# Crystals of three elements and their calculated Debye temperature, maximum zone-centre phonon frequency without LO shift, density and longitudinal speed of sound

Below, Debye temperature, maximum zone-centre phonon frequency without LO shift, density and longitudinal speed of sound for 10 crystals of three elements. All of it was calculated in SevenNet at the SevenNet-l3i5 level.

\begin{tabular}{lrrrrr}
\hline
crystal & structure & elastic Debye temperature (K) & max. phonon at Γ, no LO shift (cm⁻¹) & density (g/cm³) & longitudinal speed of sound (km/s) \\
\hline
Ge4TeSe3 & Cmmm & 277.2 & 169.6 & 5.68 & 4.14 \\
Gd2PSe & R-3m & 272.2 & 259.6 & 7.21 & 4.15 \\
Al3CuIr & P3m1 & 340.2 & 348.8 & 7.24 & 5.32 \\
TaNbN & P3m1 & 383.1 & 602.7 & 11.59 & 5.65 \\
Ta3Al3C5 & P6\_3/mmc & 446.4 & 864.0 & 9.14 & 5.90 \\
Hf3C2N & I4/mmm & 497.5 & 620.3 & 12.89 & 5.99 \\
Fe2CoNi & P2/m & 442.3 & 326.3 & 8.42 & 6.18 \\
TaSbO5 & C2/m & 473.8 & 939.5 & 6.42 & 6.68 \\
Zr2MoN3 & P-3m1 & 447.3 & 449.1 & 7.64 & 6.97 \\
Sc4GaN5 & I4/mmm & 761.7 & 643.1 & 4.71 & 8.82 \\
\hline
\end{tabular}

- Looking at Debye temperature, the range runs from 272.2 K for Gd2PSe up to 761.7 K for Sc4GaN5.
- On the whole, the crystals with a higher Debye temperature are also the ones with a higher longitudinal speed of sound.
- Take Hf3C2N and Zr2MoN3: the Debye temperature is higher for Hf3C2N (497.5 K against 447.3 K), but the longitudinal speed of sound is lower (5.99 km/s against 6.97 km/s).
- Averaged over the 4 crystals that contain nitrogen, the Debye temperature is 522.4 K, against 375.4 K for the rest.